### Calculated formation energy, effective electron mass, effective hole mass and volume per atom of crystals that contain tin

For 11 crystals that contain tin, we calculated formation energy, effective electron mass, effective hole mass and volume per atom with r2SCAN, using VASP 6.6.1. The results are given in the following table. It should be kept in mind that these calculations do not establish whether each crystal can actually be made. Some are known only as computed structures.

\begin{tabular}{lrrrrr}
\hline
crystal & structure & formation energy (eV/atom) & electron mass (mₑ) & hole mass (mₑ) & volume per atom (Å³) \\
\hline
Cs4SnPb3Br12 & Im-3m & -1.5633 & 0.21 & 0.15 & 41.3 \\
Ca3SnSe4 & Pmmm & -1.8206 & 0.17 & 0.26 & 26.8 \\
ZnCdSn2As2P2 & P1 & -0.2175 & 0.05 & 0.11 & 25.3 \\
Si5Sn3 & P-43m & 0.1465 & 0.18 & 0.16 & 25.2 \\
Si4GeSn & P3m1 & 0.0978 & 0.30 & 0.17 & 22.8 \\
Sn2SeO3 & R-3m & -1.3260 & 0.28 & 2.13 & 17.1 \\
Ca2SnO4 & I4/mmm & -2.6183 & 0.38 & 1.29 & 13.8 \\
HfZn4SnO8 & P2/m & -2.1366 & 0.28 & 1.12 & 11.6 \\
PtSnO4 & P2/m & -1.2419 & 0.62 & 1.63 & 11.6 \\
SiSn2N4 & spinel & -0.1712 & 0.21 & 0.62 & 11.4 \\
SiGeSn2O8 & P2\_1 & -2.0635 & 0.27 & 1.56 & 10.3 \\
\hline
\end{tabular}

When the crystals are compared pairwise, the one with the larger effective hole mass mostly has the smaller volume per atom. Against this trend, Sn2SeO3 has a larger effective hole mass than SiSn2N4 (2.13 mₑ versus 0.62 mₑ), and still the volume per atom of Sn2SeO3 is larger: 17.1 Å³ against 11.4 Å³. If the table is split into the 5 crystals that contain oxygen and the remainder, the mean volume per atom is 12.9 Å³ in the first group and 25.5 Å³ in the second.